**Calculated surface energy and mean nearest-neighbour distance of films that contain oxygen**

The table below lists surface energy and mean nearest-neighbour distance for 13 films that contain oxygen, all calculated with MACE-MPA-0 in MACE.

```
crystal          crystal structure    film  surface energy (J/m²)  mean nearest-neighbour distance (Å)
Sr2VO4(001)                 I4/mmm   6.4 Å                   0.61                                2.138
Ca2SnO4(100)                  Pbam   5.7 Å                   1.52                                2.131
Sr2AlO4(001)                I4/mmm  12.4 Å                   0.63                                2.123
ScInCdO4(11-20)                R3m   7.0 Å                   0.90                                2.094
SnO2(110)                     Pbcn   7.3 Å                   1.20                                2.025
LaNbO4(001)                 I4_1/a   5.9 Å                   0.65                                1.971
Mg4ZnO5(110)                  C2/m   5.6 Å                   2.11                                1.954
MgZn4CdO6(010)                  Cm   5.0 Å                   0.89                                1.940
Ti2N2O(010)                 Cmc2_1  12.0 Å                   1.21                                1.849
TaAlO4(110)                 I4_1md   4.6 Å                   1.02                                1.846
CoCuO4(100)                   Cmmm  12.1 Å                   0.63                                1.844
LiAlO2(001)               P4_12_12  14.1 Å                   1.54                                1.794
TiSiO4(110)                 I4_1md   4.4 Å                   0.69                                1.750
```

Across these crystals, mean nearest-neighbour distances and surface energies vary without evident connection.